**Computed maximum shift of a host atom and outward shift of the neighbours of hafnium vacancies**

This table collects maximum shift of a host atom and outward shift of the neighbours for 14 hafnium vacancies, each calculated with PBEsol in VASP 6.6.1.

```
crystal	crystal structure	defect	max. shift of a host atom (Å)	mean outward shift of neighbours (Å)
Hf2SiSnO8	I-4m2	Hf vacancy (8-fold site), cell of 23 atoms	0.40	0.3
Hf3N4	Fd-3m	Hf vacancy (6-fold site), cell of 27 atoms	0.24	0.2
ZrHfSiGeO8	I-4	Hf vacancy, cell of 47 atoms	0.26	0.2
Hf2CO	R-3m	Hf vacancy, cell of 27 atoms	0.16	0.1
Zr2Hf2TiN5	C2/m	Hf vacancy, cell of 29 atoms	0.14	0.1
HfC	rock salt	Hf vacancy, cell of 31 atoms	0.09	0.1
HfTi2CN2	I4mm	Hf vacancy, cell of 29 atoms	0.13	0.1
HfN	rock salt	Hf vacancy, cell of 53 atoms	0.07	0.1
Zr2Hf2N3	R3m	Hf vacancy (3-fold site), cell of 27 atoms	0.10	0.1
Hf2S	P6_3/mmc	Hf vacancy, cell of 23 atoms	0.07	0.0
HfB2	P6/mmm	Hf vacancy, +1.6% biaxial strain in the (0001) plane, cell of 23 atoms	0.02	0.0
HfTe2	–	Hf vacancy, sheet, cell of 35 atoms	0.07	0.0
ZrHfSi2	Pmn2_1	Hf vacancy, cell of 31 atoms	0.12	-0.1
HfTiSi2	Pmn2_1	Hf vacancy, cell of 31 atoms	0.13	-0.1
```

As a rule, the entries with a larger maximum shift of a host atom are also those with a larger outward shift of the neighbours. The Hf vacancy in HfTiSi2 and the Hf vacancy in HfN go against this: the Hf vacancy in HfTiSi2 has the larger maximum shift of a host atom of the two (0.13 Å against 0.07 Å), yet its outward shift of the neighbours is smaller, −0.1 Å against 0.1 Å. Averaged over the 3 crystals that contain oxygen, the maximum shift of a host atom is 0.27 Å. The remaining crystals average 0.11 Å. Maximum shift of a host atom ranges from 0.02 Å for the Hf vacancy in HfB2 up to 0.40 Å for the Hf vacancy in Hf2SiSnO8.